This brief covers 7 films with (100) faces that contain sulfur. The band gap, electron affinity and ionisation energy in the table come from my HSE06@PBE calculations in GPAW 26.7.0. I used structures that had already been relaxed with LDA.

```json
[
  {"crystal": "LiAgS(100)", "crystal structure": "Cmcm", "film": "6.8 Å", "band gap (eV)": 3.03, "electron affinity (eV)": 2.7, "ionisation energy (eV)": 5.7},
  {"crystal": "Zn3SeS2(100)", "crystal structure": "Imm2", "film": "7.6 Å", "band gap (eV)": 3.57, "electron affinity (eV)": 3.1, "ionisation energy (eV)": 6.6},
  {"crystal": "Cd2SeS(100)", "crystal structure": "Pmn2_1", "film": "4.2 Å", "band gap (eV)": 3.16, "electron affinity (eV)": 3.4, "ionisation energy (eV)": 6.6},
  {"crystal": "NaAg2SbS4(100)", "crystal structure": "I-42m", "film": "6.1 Å", "band gap (eV)": 2.43, "electron affinity (eV)": 3.5, "ionisation energy (eV)": 6.0},
  {"crystal": "Zr2TeSO2(100)", "crystal structure": "P2_1", "film": "17.4 Å", "band gap (eV)": 2.11, "electron affinity (eV)": 3.7, "ionisation energy (eV)": 5.8},
  {"crystal": "IrSbS(100)", "crystal structure": "Pmn2_1", "film": "3.8 Å", "band gap (eV)": 0.79, "electron affinity (eV)": 4.5, "ionisation energy (eV)": 5.2},
  {"crystal": "BeGaAgS3(100)", "crystal structure": "P-1", "film": "14.6 Å", "band gap (eV)": 1.64, "electron affinity (eV)": 5.2, "ionisation energy (eV)": 6.8}
]
```

Crystals with a larger electron affinity mostly have a smaller band gap, though not in every case. Zn3SeS2(100) and LiAgS(100) do not fit the tendency. With 3.1 eV against 2.7 eV, Zn3SeS2(100) has the larger electron affinity, while its band gap of 3.57 eV is larger than the 3.03 eV of LiAgS(100). BeGaAgS3(100) has the largest electron affinity here (5.2 eV), while LiAgS(100) has the smallest (2.7 eV).